Calculated maximum gap near the Fermi level and maximum atomic spin moment across point defects in crystals that contain oxygen

We run GPAW 26.7.0 with PBEsol on 13 point defects in crystals that contain oxygen and report their calculated maximum gap near the Fermi level and maximum atomic spin moment in the table. Before these calculations, we relax the crystal structures with r2SCAN.

| crystal | crystal structure | defect | max. gap near the Fermi level (eV) | max. spin moment of an atom (μB) |
|---|---|---|---|---|
| AlGa3O6 | R3 | Zn-doped, cell of 40 atoms | 3.24 | 0.11 |
| BaTiO3 | Amm2 | Ti-on-Ba antisite, cell of 30 atoms | 2.21 | 0.95 |
| Ge2N2O | Cmc2_1 | In-doped, cell of 40 atoms | 2.50 | 0.10 |
| LaYGeO5 | Pc | H interstitial, cell of 33 atoms | 2.47 | 0.12 |
| MnH4Cl2O2 | C2/m | Se-doped, cell of 36 atoms | 0.79 | 4.39 |
| SiO2 | rutile | 6.25% H | 3.94 | 0.20 |
| MgWO4 | P2/c | Nb-doped, cell of 24 atoms | 2.94 | 0.23 |
| AlCuO2 | P6_3/mmc | Fe-doped, cell of 32 atoms | 0.20 | 2.75 |
| BeO | wurtzite | middle pair of P dopants, cell of 32 atoms | 3.80 | 0.28 |
| NaMgBO3 | C2/c | 25% Ge | 2.67 | 0.15 |
| ZrHfTi2O8 | Pm | N-doped, cell of 24 atoms | 1.81 | 0.28 |
| LiTaO3 | R3c | Ta vacancy, cell of 39 atoms | 2.49 | 0.64 |
| MoPO5 | P4/n | 5% N | 1.55 | 0.76 |

Where the maximum atomic spin moment is larger, the maximum gap near the Fermi level is usually smaller. An exception is BeO (middle pair of P dopants), whose maximum atomic spin moment of 0.28 μB is larger than that of the H interstitial in LaYGeO5 (0.12 μB), while its maximum gap near the Fermi level, 3.80 eV, is larger than that of the H interstitial in LaYGeO5, 2.47 eV. The maximum atomic spin moment reaches its maximum for Se-doped MnH4Cl2O2 (4.39 μB) and its minimum for In-doped Ge2N2O (0.10 μB).